**Mean nearest-neighbour distance, minimum direct gap, electron affinity and surface energy in films with (110) faces that contain oxygen**

Here are 9 films with (110) faces that contain oxygen, each with its mean nearest-neighbour distance, minimum direct gap, electron affinity and surface energy. None of these numbers is measured. They come from r2SCAN calculations that I ran in the unnamed plane-wave code.

```
crystal        crystal structure    film  mean nearest-neighbour distance (Å)  minimum direct gap (eV)  electron affinity (eV)  surface energy (J/m²)
AlWO4(110)                  C2/m   9.7 Å                                 1.86                    1.322                     4.2                   1.62
SnO2(110)                   Pbcn   7.3 Å                                 2.00                    2.042                     5.6                   1.43
GeO2(110)                 rutile  12.5 Å                                 1.84                    2.291                     6.0                   1.15
LaSO(110)                   Cmce   5.4 Å                                 2.15                    2.506                     1.7                   0.96
Ti3Pb2O8(110)               C2/m   5.3 Å                                 1.92                    3.166                     2.7                   0.70
ZrO2(110)                 P2_1/c   7.3 Å                                 2.02                    4.328                     2.0                   1.40
HfO2(110)                 P2_1/c   3.6 Å                                 1.98                    4.617                     2.3                   1.31
LaTaO4(110)               Cmc2_1   3.8 Å                                 1.96                    4.798                     1.4                   0.83
BeO(110)                P4_2/mnm   4.9 Å                                 1.53                    5.764                     1.8                   1.63
```

As a rule of thumb, the minimum direct gap and the electron affinity pull in opposite directions here: where the minimum direct gap is larger, the electron affinity tends to be smaller. The tendency does not hold for HfO2(110) compared with LaSO(110). Although the minimum direct gap of HfO2(110) is larger (4.617 eV against 2.506 eV), its electron affinity, 2.3 eV, is larger than the 1.7 eV of LaSO(110).